Using PBE in VASP, we calculated the ionisation energy, electron affinity and band gap of 11 films that contain oxygen, which the table below summarizes. Structural relaxation had been carried out with PBEsol before the present calculations.

```
crystal          crystal structure    film  ionisation energy (eV)  electron affinity (eV)  band gap (eV)
In2O3(0001)                 P3_121   9.8 Å                     6.9                    6.29          0.576
LaCuO2(11-20)                 R-3m   5.7 Å                     3.3                    1.51          1.740
HfSnO4(010)                   Cmmm  13.7 Å                     7.3                    5.47          1.819
BaTaSbO6(11-20)               P312   8.1 Å                     7.3                    4.83          2.428
SiGeO4(110)                 I4_1md   6.5 Å                     8.5                    5.42          3.057
NbAlO4(001)                   C2/m  18.5 Å                     6.8                    3.63          3.211
MgSiO3(100)                   C2/m  15.5 Å                     6.5                    3.20          3.280
ScTaO4(001)                   C2/m  19.5 Å                     6.7                    3.23          3.449
SiO2(001)                 P4_12_12   8.8 Å                     8.1                    4.40          3.671
ZrO2(110)                 I4_1/amd   5.7 Å                     6.7                    2.72          3.945
HfSiO4(110)               I4_1/amd  11.6 Å                     7.9                    3.28          4.609
```

The ionisation energy mostly increases together with the electron affinity. In2O3(0001) departs from this trend. Its electron affinity is larger than that of SiO2(001) (6.29 eV against 4.40 eV), yet its ionisation energy is lower (6.9 eV against 8.1 eV). The largest electron affinity in the set belongs to In2O3(0001), at 6.29 eV, while LaCuO2(11-20) has the smallest electron affinity, at 1.51 eV.